Computed mean nearest-neighbour distance and formation energy for crystals that contain sulfur

The table that follows gathers 9 crystals that contain sulfur together with their mean nearest-neighbour distance and formation energy. The values are not measured but calculated, with PET-OMAD-S as implemented in UPET. The mean atomic mass is derived from the formula of each crystal and not from the calculations.

```
crystal           mean nearest-neighbour distance (Å)  mean atomic mass (u)  formation energy (eV/atom)
MgPb3S4 (Pm-3m)                                  2.89                    97                       −0.68
Zn4SeS3 (Pm)                                     2.33                    55                       −0.78
LiVCu2S4 (P-42m)                                 2.24                    39                       −0.80
SnPb3S4 (Pmm2)                                   2.86                   109                       −0.53
Li2CuS2 (I-4)                                    2.32                    28                       −0.79
NbAg3S4 (P-43m)                                  2.40                    68                       −0.47
Li3NbTeS3 (R3m)                                  2.38                    42                       −1.00
AlInS3 (Cc)                                      2.27                    48                       −0.79
GaTlSeS (Fmmm)                                   2.55                    96                       −0.57
```

By and large, mean atomic mass and formation energy move in the same direction in this table. A counterexample: MgPb3S4 (mean atomic mass 97 u, formation energy −0.68 eV/atom) and NbAg3S4 (mean atomic mass 68 u, formation energy −0.47 eV/atom). The mean atomic mass of MgPb3S4 is higher, yet its formation energy is lower. The 3 crystals that contain lithium have a mean formation energy of −0.86 eV/atom, the others one of −0.64 eV/atom. The formation energy ranges from −1.00 eV/atom for Li3NbTeS3 to −0.47 eV/atom for NbAg3S4.